## Mean nearest-neighbour distance, maximum atomic spin moment, density of states near the Fermi level and surface energy for a set of films that contain cobalt

Listed are 7 films that contain cobalt together with their mean nearest-neighbour distance, maximum atomic spin moment, density of states near the Fermi level and surface energy. The values were calculated in Quantum ESPRESSO with PBEsol.

| crystal | crystal structure | film | mean nearest-neighbour distance (Å) | max. spin moment of an atom (μB) | DOS within 0.2 eV of the Fermi level (states/eV per atom) | surface energy (J/m²) |
|---|---|---|---|---|---|---|
| TiCoO3(0001) | R-3 | 13.8 Å | 1.89 | 2.4 | 0.70 | 0.900 |
| CdCoAs(100) | P4/nmm | 10.0 Å | 2.43 | 0.0 | 0.78 | 0.840 |
| MnCoSi(001) | Pnma | 13.6 Å | 2.30 | 3.3 | 0.81 | 2.687 |
| CoCu(001) | Pmmn | 15.0 Å | 2.42 | 1.6 | 0.91 | 2.146 |
| Fe2CoPt(110) | Pmmm | 4.2 Å | 2.39 | 2.9 | 0.93 | 2.119 |
| CoAg(11-20) | WC type | 8.0 Å | 2.44 | 1.8 | 1.08 | 1.199 |
| Fe2Co2NiPt(010) | Amm2 | 3.6 Å | 2.41 | 2.9 | 1.37 | 2.694 |

With 2.44 Å, CoAg(11-20) shows the largest mean nearest-neighbour distance of the set, while TiCoO3(0001), with 1.89 Å, shows the smallest. For most pairs of crystals in the table, the one with the larger maximum atomic spin moment has the smaller mean nearest-neighbour distance. Fe2CoPt(110) and TiCoO3(0001) illustrate that the relation is not strict: Fe2CoPt(110) has the larger maximum atomic spin moment of the two (2.9 μB against 2.4 μB), yet the larger mean nearest-neighbour distance (2.39 Å against 1.89 Å).